**Calculated elastic constant C11, longitudinal speed of sound and maximum zone-centre phonon frequency without LO shift for a set of crystals of two elements**

The table below gives the elastic constant C11, longitudinal speed of sound and maximum zone-centre phonon frequency without LO shift of 7 crystals of two elements, all calculated with PBEsol in Quantum ESPRESSO 7.5.

```
crystal   structure  C11 (GPa)  longitudinal speed of sound (km/s)  max. phonon at Γ, no LO shift (cm⁻¹)
Al4C3          R-3m        331                               10.35                                   860
CaB6          Pm-3m        440                               10.32                                  1288
Si7Ge         P-4m2        179                                7.90                                   500
NiMo         P4/mmm        465                                6.27                                   248
SrSi2        P4_132         84                                5.44                                   419
LaPd3    Cu3Au type        194                                4.38                                   162
LaIn3    Cu3Au type         98                                3.66                                   146
```

CaB6 has the highest maximum zone-centre phonon frequency without LO shift in the table (1288 cm⁻¹). The lowest maximum zone-centre phonon frequency without LO shift belongs to LaIn3 (146 cm⁻¹). There is a tendency for the maximum zone-centre phonon frequency without LO shift to be higher in crystals whose longitudinal speed of sound is higher. An exception is Al4C3: its longitudinal speed of sound is higher than that of CaB6 (10.35 km/s against 10.32 km/s), yet its maximum zone-centre phonon frequency without LO shift is lower (860 cm⁻¹ against 1288 cm⁻¹).